Volume per atom and elastic constant C33 in a set of crystals that contain magnesium

For 18 crystals that contain magnesium, the table gives the volume per atom and elastic constant C33. These values come from calculations with SevenNet-l3i5, carried out in SevenNet.

| crystal | volume per atom (Å³) | C33 (GPa) |
|---|---|---|
| MgZnCd2Te4 (P3m1) | 34.3 | 63 |
| Mg2Zn3TeSe4 (R3m) | 26.2 | 84 |
| MgZn2CdSe4 (P3m1) | 26.1 | 88 |
| MgPbSeS (P4/mmm) | 24.6 | 125 |
| Mg3Al2S6 (R3) | 23.6 | 68 |
| MgZn3Se2S2 (R3m) | 22.6 | 103 |
| Mg4SiGe (P4/mmm) | 21.7 | 90 |
| MgIrP2 (R3m) | 20.7 | 103 |
| MgZrInC (P-6m2) | 18.7 | 87 |
| RbKMg2F6 (P4/mmm) | 13.7 | 116 |
| Mg2ZrSnO6 (P4/mmm) | 13.6 | 286 |
| MgBi2O6 (P4_2/mnm) | 13.4 | 241 |
| MgNi2Si (P6_3/mmc) | 13.4 | 144 |
| Mg2HfTiO6 (P4/mmm) | 12.4 | 343 |
| MgCo4Ge (P-6m2) | 12.0 | 324 |
| MgCo6Si6 (P6/mmm) | 12.0 | 519 |
| MgZnSn2O6 (R3) | 11.8 | 202 |
| MgZn3GeO6 (R3m) | 11.7 | 201 |

Of all the crystals listed, MgZnCd2Te4 has the largest volume per atom (34.3 Å³) and MgZn3GeO6 the smallest (11.7 Å³). On the whole, crystals with a larger volume per atom have a lower elastic constant C33, though there are exceptions. The tendency does not always hold. For MgPbSeS the volume per atom is 24.6 Å³, for MgZrInC it is 18.7 Å³. The elastic constant C33 of MgPbSeS is 125 GPa, which is higher than the 87 GPa of MgZrInC.